I ran 19 crystals that contain carbon through the unnamed code at the PBEsol level. The table gives their basal-plane Drude plasma energy and mean nearest-neighbour distance.

| crystal | structure | basal-plane Drude plasma energy (eV) | mean nearest-neighbour distance (Å) |
|---|---|---|---|
| TaNbCN | R3m | 8.0 | 2.1780 |
| TaNbC2 | P4/mmm | 7.7 | 2.2165 |
| Hf2CO | R-3m | 6.9 | 2.2580 |
| YC2 | I4/mmm | 6.6 | 1.6747 |
| Zr2CN | R-3m | 6.5 | 2.3042 |
| NbAlC | P4/nmm | 6.4 | 2.0748 |
| TiNbC2 | P4/mmm | 5.9 | 2.1821 |
| HfWMoC3 | P3m1 | 5.4 | 2.1891 |
| Ta3C2 | R-3m | 4.4 | 2.1767 |
| HfVMoC2 | R3m | 3.9 | 2.1134 |
| NbSiC2 | P3m1 | 3.9 | 1.9616 |
| ZrTiVC2 | R3m | 3.8 | 2.1143 |
| Ti2C | CdI2 type | 3.7 | 2.0964 |
| Zr2CN | P-3m1 | 3.7 | 2.3039 |
| Zr3CN | R3m | 3.2 | 2.2609 |
| Hf2TiC3 | I4/mmm | 3.1 | 2.2064 |
| TiTa2VC2 | P3m1 | 3.1 | 2.1146 |
| Zr2HfC3 | I4/mmm | 3.0 | 2.3145 |
| VWCN | P3m1 | 2.2 | 2.1161 |

I looked for a relation between mean nearest-neighbour distance and basal-plane Drude plasma energy. In this table there isn't a clear one. TaNbC2 and Hf2TiC3 are close in mean nearest-neighbour distance (2.2165 Å, 2.2064 Å) but not in basal-plane Drude plasma energy (7.7 eV, 3.1 eV). Of all these crystals, Zr2HfC3 has the largest mean nearest-neighbour distance and YC2 the smallest. The values are 2.3145 Å and 1.6747 Å.